The table lists the longitudinal speed of sound and elastic constant C13 of 6 crystals that contain arsenic, calculated with LAK in VASP 6.6.1.

| crystal | structure | longitudinal speed of sound (km/s) | C13 (GPa) |
|---|---|---|---|
| K2Ca2BiAs | P4mm | 3.424 | 14 |
| AlInAs2 | P-4m2 | 4.972 | 44 |
| Mg3As2 | P-3m1 | 5.069 | 25 |
| Al3Sb2As | P3m1 | 5.227 | 27 |
| Al2InAsP2 | P3m1 | 6.176 | 37 |
| Al3As2P | I-4m2 | 6.725 | 54 |

Elastic constant C13 and longitudinal speed of sound are positively correlated in this set: crystals whose elastic constant C13 is higher mostly have a higher longitudinal speed of sound. This does not apply to every pair. AlInAs2 has a higher elastic constant C13 than Al3Sb2As (44 GPa and 27 GPa) and nevertheless a lower longitudinal speed of sound (4.972 km/s and 5.227 km/s). Among these crystals, Al3As2P has the highest longitudinal speed of sound (6.725 km/s) and K2Ca2BiAs the lowest longitudinal speed of sound (3.424 km/s).